Table of lattice parameter a, density of states at the Fermi level and formation energy for crystals of space group P3m1

The unnamed code was used with LDA to calculate the lattice parameter a, density of states at the Fermi level and formation energy of 6 crystals of space group P3m1. The table gives the results.

| crystal | a (Å) | DOS at the Fermi level (states/eV per atom) | formation energy (eV/atom) |
|---|---|---|---|
| Ta2SeO3 | 3.0292 | 1.34 | -2.076 |
| Ta2SeS3 | 3.3002 | 0.79 | -1.136 |
| Ta2Te3Se | 3.5580 | 0.84 | -0.455 |
| Nb2GeC | 3.1557 | 0.77 | 0.210 |
| Ta2GeC | 3.1555 | 0.59 | 0.220 |
| Si2GeC | 3.3969 | 0.26 | 0.338 |

For Ta2SeO3, the density of states at the Fermi level is 1.34 states/eV per atom. No other crystal here reaches that. At the other end stands Si2GeC, with 0.26 states/eV per atom. Crystals with a higher density of states at the Fermi level mostly have a lower formation energy.

Ta2Te3Se and Ta2SeS3 break the tendency. With 0.84 states/eV per atom, the density of states at the Fermi level of Ta2Te3Se is higher than the 0.79 states/eV per atom of Ta2SeS3. Its formation energy, -0.455 eV/atom, is higher than the -1.136 eV/atom of Ta2SeS3. Split the table in two. The 3 crystals that contain selenium average 0.99 states/eV per atom in density of states at the Fermi level. The others average 0.54 states/eV per atom.